In this section I turn to 10 crystals that contain lead. Their volume per atom, minimum direct gap and formation energy, as listed below, come from calculations with rSCAN that I carried out in VASP 6.6.1. Unlike the other columns, the mean atomic mass requires no calculation of the kind described here, since it is fixed by the formula.

\begin{tabular}{lrrrr}
\hline
crystal & volume per atom (Å³) & minimum direct gap (eV) & mean atomic mass (u) & formation energy (eV/atom) \\
\hline
Zr2SnPb3O9 (Amm2) & 14.36 & 3.4 & 71.12 & -2.3925 \\
La2SnPbO6 (R-3) & 15.94 & 3.2 & 69.97 & -2.6450 \\
HfTiPb2O6 (R3m) & 13.16 & 3.1 & 73.68 & -2.7423 \\
TaPb2BiO6 (Amm2) & 16.69 & 2.2 & 90.03 & -1.9010 \\
CdPbSe2 (P3m1) & 33.79 & 1.9 & 119.39 & -0.5703 \\
ScNbPb2O6 (P4/mmm) & 13.49 & 1.7 & 64.83 & -2.4828 \\
LiRePb2O6 (Fm-3m) & 12.41 & 1.7 & 70.35 & -1.6420 \\
TaPbNO2 (P4/mmm) & 13.33 & 0.9 & 86.83 & -1.7748 \\
Pb4Se3S (Pm-3m) & 28.60 & 0.5 & 137.22 & -0.6720 \\
Pb2TeS (P4/mmm) & 30.93 & 0.3 & 143.51 & -0.5014 \\
\hline
\end{tabular}

I find that volume per atom and mean atomic mass tend to rise together: where the volume per atom is larger, the mean atomic mass is usually higher as well. A counterexample: La2SnPbO6 (volume per atom 15.94 Å³, mean atomic mass 69.97 u) and HfTiPb2O6 (volume per atom 13.16 Å³, mean atomic mass 73.68 u). The volume per atom of La2SnPbO6 is larger, yet its mean atomic mass is lower. Likewise, Zr2SnPb3O9 has a larger volume per atom than TaPbNO2, at 14.36 Å³ against 13.33 Å³, while its mean atomic mass of 71.12 u is nonetheless lower than the value of 86.83 u for TaPbNO2. I have separated the 7 crystals that contain oxygen from the rest. Their mean volume per atom is 14.20 Å³, against 31.11 Å³ for the others. The volume per atom ranges from 12.41 Å³ for LiRePb2O6 to 33.79 Å³ for CdPbSe2.